# Computed formation energy, volume per atom and density of states near the Fermi level for crystals of space group Amm2 that contain carbon

The entries in the table are the formation energy, volume per atom and density of states near the Fermi level of 8 crystals of space group Amm2 that contain carbon, computed with r2SCAN in the unnamed plane-wave code.

| crystal | formation energy (eV/atom) | volume per atom (Å³) | DOS within 0.2 eV of the Fermi level (states/eV per atom) |
|---|---|---|---|
| Ti6BC3 | -0.610 | 10.898 | 0.80 |
| Mo6BC3 | 0.105 | 11.100 | 0.54 |
| V6BC3 | -0.570 | 9.263 | 0.48 |
| Nb6BC3 | -0.375 | 12.226 | 0.40 |
| VW2CN2 | -0.496 | 9.759 | 0.35 |
| NbW2CN2 | -0.496 | 10.511 | 0.34 |
| Zr3HfCN3 | -1.760 | 12.195 | 0.26 |
| Nb2WCN2 | -0.764 | 10.786 | 0.15 |

The largest volume per atom in the table belongs to Nb6BC3 (12.226 Å³), the smallest to V6BC3 (9.263 Å³). Knowing the volume per atom of a crystal in this table tells us little about its formation energy.